### Computed elastic constant C13 and lattice parameter a across crystals of space group P3m1 that contain phosphorus

We calculate elastic constant C13 and lattice parameter a for 12 crystals of space group P3m1 that contain phosphorus with PET-OMat-S, using UPET, and list them below.

| crystal | C13 (GPa) | a (Å) |
|---|---|---|
| In3Sb2P | 21.00 | 4.5384 |
| AlGaSbP3 | 24.73 | 3.8897 |
| MnCrBiP | 33.84 | 3.4493 |
| In2AsP | 25.50 | 4.2891 |
| Al3Ga2InP6 | 35.47 | 3.9368 |
| CdSnP2 | 26.30 | 4.2175 |
| In6PN5 | 66.46 | 3.6581 |
| Al6As5P | 34.23 | 4.0260 |
| CoNiPCl | 55.85 | 3.1759 |
| Al2In4P3N3 | 63.63 | 3.7593 |
| EuGeP2 | 30.91 | 4.1005 |
| Al2Ga2PN3 | 78.65 | 3.2988 |

Of all entries, In3Sb2P has the largest lattice parameter a, 4.5384 Å, and CoNiPCl the smallest, 3.1759 Å. A larger lattice parameter a mostly comes with a lower elastic constant C13. Compare EuGeP2 with AlGaSbP3: the lattice parameter a of EuGeP2 is larger at 4.1005 Å (against 3.8897 Å), but its elastic constant C13 of 30.91 GPa is higher than the 24.73 GPa of AlGaSbP3. Crystals that contain nitrogen (3 in the table) average 3.5721 Å in lattice parameter a, against 3.9581 Å for the others.